**Single layers: mean nearest-neighbour distance and minimum direct gap**

Below are the mean nearest-neighbour distance and minimum direct gap of 15 single layers. All values were calculated with PBE, using CP2K 2026.2.

```
crystal,mean nearest-neighbour distance (Å),minimum direct gap (eV)
Al4N3Cl3,1.92,3.3
Hf2IBrN2,2.41,2.3
InI,3.25,2.2
MgSc2Se4,2.57,1.9
Cd2SeS,2.71,1.6
Sc2ZnSe4,2.56,1.2
InSbSe3,2.80,1.2
Zr3Se5S,2.64,1.2
ScSb3Te6,2.97,1.1
GaTlTeSe,2.71,1.0
Bi4Sb2Te9,3.10,1.0
TiSeS,2.49,0.9
Ge2BiSbS5,2.73,0.9
GeBi2Te3Se,3.00,0.8
Ti4BrN4Cl3,2.17,0.6
```

In the table, InI has the largest mean nearest-neighbour distance, at 3.25 Å, and Al4N3Cl3 has the smallest mean nearest-neighbour distance, at 1.92 Å. In this table, the minimum direct gap and the mean nearest-neighbour distance show no clear relation.